## Comparing elastic constant C11 and minimum direct gap among crystals of space group I4mm

The table below lists the calculated elastic constant C11 and minimum direct gap of 7 crystals of space group I4mm, obtained with PBEsol in VASP 6.6.1.

\begin{tabular}{lrr}
\hline
crystal & C11 (GPa) & minimum direct gap (eV) \\
\hline
KNa2CuO2 & 76.3 & 1.88 \\
Ca4SbPO & 118.2 & 1.22 \\
Na2TlAgO2 & 80.8 & 1.15 \\
LaScInN3 & 280.1 & 0.29 \\
Ba2Ca2BiSbS & 88.3 & 0.44 \\
ZnSnO2 & 120.3 & 1.27 \\
KNa2AgO2 & 70.4 & 2.26 \\
\hline
\end{tabular}

Among these crystals, LaScInN3 has the highest elastic constant C11 at 280.1 GPa, while KNa2AgO2 has the lowest at 70.4 GPa. There is a general trend for the minimum direct gap to be smaller where the elastic constant C11 is higher. Still, there are departures from the trend, such as ZnSnO2 and Na2TlAgO2. Here ZnSnO2 has the higher elastic constant C11, at 120.3 GPa against 80.8 GPa, while its minimum direct gap is larger, at 1.27 eV against 1.15 eV.